## Calculated band gap and maximum atomic spin moment for crystals that contain sodium

For 11 crystals that contain sodium, band gap and maximum atomic spin moment were calculated with HSE06 in the unnamed code. The table sums up what came out. We did not relax the structures in this step. That had already been done with PBE. The mean atomic mass in the table is not a calculated result. It follows directly from the formula.

\begin{tabular}{lrrrr}
\hline
crystal & structure & band gap (eV) & mean atomic mass (u) & max. spin moment of an atom (μB) \\
\hline
NaNdO2 & I4\_1/amd & 3.8 & 50 & 2.897 \\
Na3LiFe4O8 & P1 & 4.6 & 27 & 3.737 \\
Na4Li2MnCl8 & I4/mmm & 5.3 & 30 & 4.507 \\
Ba3NaRu2O9 & P6\_3/mmc & 0.0 & 52 & 1.272 \\
NaLi5MnCl8 & Immm & 5.5 & 26 & 4.492 \\
Cs2NaMoF6 & Fm-3m & 4.5 & 50 & 1.768 \\
Ba2NaRuO6 & Fm-3m & 0.0 & 49 & 0.632 \\
Na3LiFe4S8 & P1 & 2.5 & 35 & 3.664 \\
Na3LiFe4Se8 & P1 & 2.2 & 58 & 3.716 \\
NaCr2S4 & P2/m & 0.0 & 36 & 2.787 \\
NaNdS2 & R-3m & 3.2 & 58 & 2.982 \\
\hline
\end{tabular}

Going down the group in the series Na3LiFe4O8 4.6 eV, Na3LiFe4S8 2.5 eV, Na3LiFe4Se8 2.2 eV, the band gap falls at every step. In most cases a larger maximum atomic spin moment goes along with a larger band gap. The trend breaks for Na3LiFe4Se8 and Cs2NaMoF6. With 3.716 μB against 1.768 μB, the maximum atomic spin moment of Na3LiFe4Se8 is larger, while its band gap of 2.2 eV is smaller than the 4.5 eV of Cs2NaMoF6. Na3LiFe4S8 and NaNdO2 do not follow the trend either. The maximum atomic spin moment of Na3LiFe4S8 is larger (3.664 μB versus 2.897 μB), while its band gap is smaller (2.5 eV versus 3.8 eV for NaNdO2). Although Na3LiFe4O8 and Na3LiFe4Se8 nearly match in maximum atomic spin moment, at 3.737 μB and 3.716 μB, they are well apart in band gap, at 4.6 eV and 2.2 eV. One caveat: not all of these crystals are known to be makeable, and calculations of this kind do not settle that. Some are paper-only.